The table lists the Fermi velocity and density of states near the Fermi level of 9 crystals of four elements, calculated with SCAN in GPAW. r2SCAN provides the relaxed crystal structures that these calculations start from. The mean atomic mass in the table follows from the formula rather than from the calculations.

| crystal | structure | mean Fermi velocity (×10⁵ m/s) | mean atomic mass (u) | DOS within 0.2 eV of the Fermi level (states/eV per atom) |
|---|---|---|---|---|
| TaMoSiC | R3m | 3.9 | 79 | 0.8 |
| TiMoSiC | R3m | 3.5 | 46 | 0.7 |
| TaSiSnC | Pmm2 | 3.8 | 85 | 0.5 |
| MgCuPI | Pmm2 | 3.3 | 61 | 0.5 |
| GaAuTeSe | P4mm | 7.2 | 118 | 0.4 |
| ZnPbTeS | P4/mmm | 5.6 | 108 | 0.3 |
| ZnHgSeS | P4/mmm | 6.5 | 94 | 0.3 |
| HgPbSeS | P4/mmm | 6.2 | 130 | 0.3 |
| ZnPbSeS | P4/mmm | 7.2 | 96 | 0.2 |

- Crystals with a higher Fermi velocity mostly have a higher mean atomic mass as well.
- Compare ZnPbSeS with HgPbSeS: the Fermi velocity is 7.2 ×10⁵ m/s for ZnPbSeS and 6.2 ×10⁵ m/s for HgPbSeS, while the mean atomic mass is 96 u and 130 u. So the crystal with the higher Fermi velocity here has the lower mean atomic mass.
- Another exception comes from ZnHgSeS and ZnPbTeS. The Fermi velocity of ZnHgSeS is higher (6.5 ×10⁵ m/s versus 5.6 ×10⁵ m/s), yet ZnHgSeS has a lower mean atomic mass than ZnPbTeS, with 94 u compared with 108 u.
- The mean Fermi velocity is 6.8 ×10⁵ m/s among the 4 crystals that contain selenium, compared with 4.0 ×10⁵ m/s among the others.

Calculations of this kind do not show whether all of these crystals can be made, and some of them exist only on paper.